# A survey of molybdenum vacancies by calculated outward shift of the neighbours, density of states near the Fermi level and defect formation energy

The table below collects the calculated outward shift of the neighbours, density of states near the Fermi level and defect formation energy of 11 molybdenum vacancies, obtained with r2SCAN in the unnamed plane-wave code.

| crystal | crystal structure | defect | mean outward shift of neighbours (Å) | DOS within 0.4 eV of the Fermi level (states/eV per atom) | defect formation energy (eV) |
|---|---|---|---|---|---|
| TiMo7N8 | P3m1 | Mo vacancy (site 1 of 3), cell of 31 atoms | 0.005 | 0.41 | 1.17 |
| MoN | P6_3/mmc | Mo vacancy (site 1 of 2), cell of 31 atoms | 0.050 | 0.36 | 1.21 |
| WMo | C2/m | Mo vacancy (next to 4 Mo and 4 W), cell of 23 atoms | −0.011 | 0.54 | 3.49 |
| Al2Mo | P4/mmm | Mo vacancy, cell of 35 atoms | −0.030 | 0.44 | 1.96 |
| CrMo3N4 | P-6m2 | Mo vacancy (site 1 of 2), cell of 31 atoms | 0.041 | 0.50 | 1.41 |
| WMoN2 | P3m1 | Mo vacancy, cell of 35 atoms | 0.062 | 0.49 | 1.31 |
| Ti2MoSi2 | P4/mbm | Mo vacancy, cell of 39 atoms | −0.051 | 0.48 | 2.94 |
| Ru3Mo | P6_3/mmc | Mo vacancy, cell of 23 atoms | −0.035 | 0.97 | 3.33 |
| TaMoN2 | P-3m1 | Mo vacancy (site 1 of 2), cell of 31 atoms | 0.022 | 0.31 | 1.17 |
| TaW2Mo2N5 | P-6m2 | Mo vacancy, cell of 39 atoms | 0.031 | 0.42 | −0.83 |
| W3Mo5N8 | Pm | Mo vacancy (site 4 of 5), cell of 31 atoms | 0.036 | 0.34 | 0.56 |

Across the table, the defect formation energy is highest for the Mo vacancy in WMo (3.49 eV) and lowest for the Mo vacancy in TaW2Mo2N5 (−0.83 eV). Crystals with a higher density of states near the Fermi level mostly have a higher defect formation energy as well. One exception is the Mo vacancy in TaW2Mo2N5: its density of states near the Fermi level is higher than that of the Mo vacancy in TaMoN2 (0.42 states/eV per atom against 0.31 states/eV per atom), yet its defect formation energy, −0.83 eV, is lower than that of the Mo vacancy in TaMoN2, 1.17 eV. On average, the defect formation energy is 0.86 eV for the 7 crystals that contain nitrogen, against 2.93 eV for the rest.